The table below gives the effective electron mass, mean nearest-neighbour distance and density of 11 crystals of space group P4mm, calculated with r2SCAN+rVV10 in VASP.

| crystal | electron mass (mₑ) | mean nearest-neighbour distance (Å) | density (g/cm³) |
|---|---|---|---|
| GeSnO2 | 0.26 | 2.110 | 6.0 |
| MgSn3O4 | 0.47 | 2.118 | 5.4 |
| MgCdSn2O4 | 0.40 | 2.134 | 6.1 |
| Pb4TeSe3 | 0.17 | 3.037 | 8.2 |
| CdSnO2 | 0.33 | 2.179 | 6.6 |
| GePbO2 | 0.28 | 2.120 | 8.2 |
| MgCdPb2O4 | 0.36 | 2.178 | 8.0 |
| MgCdGe2O4 | 0.51 | 2.052 | 5.4 |
| Na2Cu2TeSe | 0.13 | 2.717 | 5.2 |
| MgPbO2 | 0.42 | 2.083 | 6.4 |
| MgSn5O6 | 0.37 | 2.154 | 5.7 |

There is a general tendency for the effective electron mass to be smaller where the mean nearest-neighbour distance is larger. For MgSn5O6 and GeSnO2 the tendency is reversed. The mean nearest-neighbour distance is 2.154 Å for MgSn5O6 and 2.110 Å for GeSnO2, while the effective electron mass is 0.37 mₑ and 0.26 mₑ, so that the effective electron mass of MgSn5O6 is larger despite its larger mean nearest-neighbour distance.